This table lists the work function and mean nearest-neighbour distance of 8 films that contain platinum. All values were calculated with PBEsol in Quantum ESPRESSO.

<table>
<tr><th>crystal</th><th>crystal structure</th><th>film</th><th>work function (eV)</th><th>mean nearest-neighbour distance (Å)</th></tr>
<tr><td>Li2Pt(11-20)</td><td>P6/mmm</td><td>8.3 Å</td><td>3.45</td><td>2.45</td></tr>
<tr><td>PdPt(101)</td><td>P4/mmm</td><td>13.5 Å</td><td>5.61</td><td>2.73</td></tr>
<tr><td>ZnPt(001)</td><td>P2_13</td><td>9.7 Å</td><td>4.96</td><td>2.53</td></tr>
<tr><td>FeCo2Pt(001)</td><td>–</td><td>9 Å, Fe at the surface</td><td>4.87</td><td>2.45</td></tr>
<tr><td>NiPt(110)</td><td>P4/mmm</td><td>7.6 Å</td><td>5.39</td><td>2.56</td></tr>
<tr><td>HfPtGe(110)</td><td>half-Heusler</td><td>8.6 Å</td><td>4.20</td><td>2.58</td></tr>
<tr><td>Au3PdPt(100)</td><td>–</td><td>8 Å, Pt at the surface</td><td>5.60</td><td>2.73</td></tr>
<tr><td>Pt2Mo(001)</td><td>–</td><td>12 Å, Pt at the surface</td><td>5.57</td><td>2.70</td></tr>
</table>

Crystals with a larger mean nearest-neighbour distance tend to have a larger work function as well. HfPtGe(110) and ZnPt(001) break the pattern. HfPtGe(110) has the larger mean nearest-neighbour distance, at 2.58 Å against 2.53 Å. Its work function, 4.20 eV, is smaller than the 4.96 eV of ZnPt(001).